### Computed values of volume per atom and density for crystals of space group Fm-3m

For 10 crystals of space group Fm-3m, the volume per atom and density were calculated with r2SCAN, using GPAW 26.7.0, and the results are collected in the following table. It should be kept in mind that the mean atomic mass depends only on the formula and is not a computed result.

```
crystal    volume per atom (Å³)  density (g/cm³)  mean atomic mass (u)
Rb2SeCl6                 28.165            3.030                  51.4
Na2TeBr6                 33.393            3.608                  72.6
Na2InAgF6                16.790            3.784                  38.3
Rb2InCuF6                15.862            4.850                  46.3
Cs2NaAgF6                17.457            4.858                  51.1
LaH3                     10.806            5.452                  35.5
Co9S8                    13.575            5.662                  46.3
SbF3                     11.097            6.687                  44.7
Ba2InSbO6                14.249            7.076                  60.7
NbAg3                    17.282           10.005                 104.1
```

A tendency can be seen in the table: where the volume per atom is larger, the mean atomic mass is usually higher too. The trend does not hold for Na2InAgF6 and Co9S8: although Na2InAgF6 has the larger volume per atom of the two (16.790 Å³ against 13.575 Å³), its mean atomic mass of 38.3 u is lower than the 46.3 u of Co9S8. With volume per atom values of 17.457 Å³ and 17.282 Å³, Cs2NaAgF6 and NbAg3 are nearly matched, but the mean atomic mass of Cs2NaAgF6 (51.1 u) differs clearly from that of NbAg3 (104.1 u).